### Results for distance to the site's neighbours, maximum gap near the Fermi level and change in volume per atom of point defects in crystals that contain aluminium

Below, 12 point defects in crystals that contain aluminium are listed together with their distance to the site's neighbours, maximum gap near the Fermi level and change in volume per atom, which were obtained from PBE calculations in VASP 6.6.1.

```
crystal      crystal structure                      defect  mean distance to neighbours (Å)  max. gap near the Fermi level (eV)  change in volume (%)
AlN                   P6_3/mmc   S-doped, cell of 32 atoms                            2.294                                1.90                 5.355
YScAl4N6                    Cm                     8.33% C                            1.983                                1.61                 1.121
AlInP2                      Cm  Sn-doped, cell of 32 atoms                            2.588                                1.05                 1.981
Al2GaN3                  P-3m1   O-doped, cell of 48 atoms                            2.161                                1.81                 1.006
Al4GaInN6                 P3m1  Zn-doped, cell of 36 atoms                            2.064                                1.50                 0.869
Mg2NbAlO6                   R3                    12.5% Au                            2.306                                2.16                 2.179
AlIn2P3                   P3m1  Te-doped, cell of 24 atoms                            2.856                                0.85                 3.673
GaAlP2                      Cm                      25% Zn                            2.375                                1.42                -0.333
Al4InSb5                   R3m  Ge-doped, cell of 30 atoms                            2.548                                0.68                -1.631
GaAlAs2                   P3m1  Sn-doped, cell of 36 atoms                            2.639                                0.34                 1.595
Al3Ga3As4P2                 Cm                    16.7% Hg                            2.628                                0.52                 1.712
AlSb               zinc blende                    12.5% Te                            2.799                                0.71                 1.163
```

The smallest maximum gap near the Fermi level was calculated for Sn-doped GaAlAs2 and the largest for Mg2NbAlO6 with 12.5% Au, with values of 0.34 eV and 2.16 eV respectively. A tendency is seen for the maximum gap near the Fermi level to fall as the distance to the site's neighbours rises: a larger distance to the site's neighbours mostly goes with a smaller maximum gap near the Fermi level.

An exception is found in Mg2NbAlO6 with 12.5% Au and YScAl4N6 with 8.33% C: the distance to the site's neighbours of Mg2NbAlO6 with 12.5% Au is larger (2.306 Å against 1.983 Å), yet its maximum gap near the Fermi level is larger (2.16 eV against 1.61 eV). Averaged over the 4 crystals that contain nitrogen, the maximum gap near the Fermi level is 1.71 eV, while the remaining crystals average 0.97 eV.